The table below lists the mean nearest-neighbour distance and density of 13 crystals that contain mercury, all calculated with PBEsol in VASP.

```
crystal	mean nearest-neighbour distance (Å)	density (g/cm³)
HgPd3 (I4/mmm)	2.8111	13.72
Zn2Cd2Hg2Se3S3 (Pm)	2.4708	6.10
ZnHgO2 (P3m1)	2.0261	8.67
Zn5HgTe3Se3 (P3m1)	2.5245	6.07
Sr2HgBi2 (Ibam)	3.1035	7.59
Hg3Te2Se (C222_1)	2.7178	7.94
Cd2Hg2TeSeS2 (Amm2)	2.5968	6.60
ZnHg3Te4 (Cm)	2.7292	7.44
Cu2HgSnTe4 (Fmm2)	2.6180	6.72
Sr2HgPdO4 (P4/mmm)	2.1399	6.41
Mg2HgTeSeS (Pm)	2.5670	4.84
Cd5HgTe5S (Cm)	2.7175	6.09
Ga2InHg3C3 (P-62m)	2.1472	9.42
```

In this table the density and the mean nearest-neighbour distance show no clear relation to each other. The mean nearest-neighbour distance ranges from 2.0261 Å for ZnHgO2 to 3.1035 Å for Sr2HgBi2.